The table lists the Young's modulus, transverse speed of sound and mean nearest-neighbour distance of 13 crystals of space group P-43m, calculated with MACE-MPA-0 in MACE 0.3.16.

| crystal | Young's modulus (GPa) | transverse speed of sound (km/s) | mean nearest-neighbour distance (Å) |
|---|---|---|---|
| Cd4Te3Se | 31.9 | 1.482 | 2.780 |
| Li4Zn4AsP3 | 104.2 | 3.284 | 2.508 |
| Na3LiI4 | 7.2 | 0.951 | 2.937 |
| Ga3In5Pd4 | 46.1 | 1.447 | 2.720 |
| Ta4Fe4BiSb3 | 175.7 | 2.299 | 2.557 |
| Cu3AsSe4 | 35.0 | 1.526 | 2.425 |
| NbAg3S4 | 28.1 | 1.674 | 2.434 |
| NbCu3S4 | 60.2 | 2.453 | 2.346 |
| GeSn3Pb4 | 22.1 | 1.073 | 2.842 |
| Mg4VN4 | 195.2 | 5.059 | 2.047 |
| Be3CuS4 | 82.2 | 3.265 | 2.144 |
| Si5Ge3 | 111.5 | 3.566 | 2.391 |
| Zr3Ge4Sn | 11.2 | 0.891 | 2.664 |

Crystals with a larger mean nearest-neighbour distance tend to have a lower transverse speed of sound. The tendency does not hold for Cd4Te3Se and Zr3Ge4Sn. Although Cd4Te3Se has a larger mean nearest-neighbour distance, 2.780 Å compared with 2.664 Å, its transverse speed of sound of 1.482 km/s is higher than the 0.891 km/s of Zr3Ge4Sn. Na3LiI4 shows the largest mean nearest-neighbour distance, 2.937 Å. At the other end, Mg4VN4 has the smallest mean nearest-neighbour distance, 2.047 Å.